# Crystals that contain vanadium: elastic constant C13 and longitudinal speed of sound

The table below lists the elastic constant C13 and longitudinal speed of sound of 8 crystals that contain vanadium, all of which were calculated with MACE-MPA-0 in MACE 0.3.16.

```
crystal,structure,C13 (GPa),longitudinal speed of sound (km/s)
Hf2V3N5,R-3m,185.94,6.52
VWC2,R3m,179.69,5.10
TiVC,P3m1,130.05,7.59
ZrVCN,P4/mmm,130.00,8.47
TaVN2,P-6m2,125.62,6.04
TaVWSi6,I4mm,120.07,7.22
VGaC2,P6_3mc,116.99,7.09
Ba2LaVCu2O8,P4/mmm,56.91,5.28
```

The longitudinal speed of sound ranges from 5.10 km/s for VWC2, which has the lowest longitudinal speed of sound, up to 8.47 km/s for ZrVCN, which has the highest longitudinal speed of sound. There is no clear link between the longitudinal speed of sound and the elastic constant C13 in the data collected here.

Calculations like these do not establish whether all of the crystals can be made in practice, and some of them exist only on paper.